Work function, maximum atomic spin moment and mean nearest-neighbour distance across films with (110) faces

Here we have 7 films with (110) faces, and for each one the table lists the work function, maximum atomic spin moment and mean nearest-neighbour distance, all calculated with PBE in Quantum ESPRESSO.

```
crystal	crystal structure	film	work function (eV)	max. spin moment of an atom (μB)	mean nearest-neighbour distance (Å)
FeRu2Si(110)	Heusler	6.3 Å	4.7	3.0	2.509
MnGaCo2(110)	Heusler	6.1 Å	4.7	3.2	2.422
TiCo(110)	CsCl type	4.2 Å	4.1	0.0	2.390
FeCo(110)	CsCl type	4.0 Å	4.7	2.9	2.373
TiNb(110)	–	9 Å, Ti at the surface	4.0	0.7	2.728
FeCo2Ge(110)	Heusler	8.1 Å	4.7	2.9	2.423
CoGe(110)	CsCl type	4.1 Å	4.8	0.7	2.495
```

Sorting these crystals by mean nearest-neighbour distance tells us nothing clear about their work function.